## Table of mean nearest-neighbour distance, elastic constant C11, elastic constant C13 and effective electron mass for crystals of space group R3m

Using the unnamed code with PBEsol, we calculated the mean nearest-neighbour distance, elastic constant C11, elastic constant C13 and effective electron mass of 6 crystals of space group R3m. Here are the numbers.

| crystal | mean nearest-neighbour distance (Å) | C11 (GPa) | C13 (GPa) | electron mass (mₑ) |
|---|---|---|---|---|
| Na3TaSe3S | 2.5218 | 11.80 | 7.1 | 2.130 |
| Mg2Zn2TeSe3 | 2.5177 | 79.09 | 32.7 | 0.110 |
| ScZnAsSe | 2.4768 | 73.96 | 45.8 | 0.176 |
| Zn4TeSe3 | 2.4576 | 102.85 | 35.6 | 0.081 |
| Al3In2AsP4 | 2.4036 | 133.27 | 41.6 | 0.347 |
| ScZnInO4 | 2.0255 | 249.16 | 95.6 | 0.259 |

The mean nearest-neighbour distance is largest for Na3TaSe3S (2.5218 Å) and smallest for ScZnInO4 (2.0255 Å). Crystals with a larger mean nearest-neighbour distance tend to have a lower elastic constant C11, though not in every case. For Mg2Zn2TeSe3 against ScZnAsSe it works the other way: the larger mean nearest-neighbour distance belongs to Mg2Zn2TeSe3 (2.5177 Å against 2.4768 Å), but the elastic constant C11 of Mg2Zn2TeSe3 is higher (79.09 GPa against 73.96 GPa).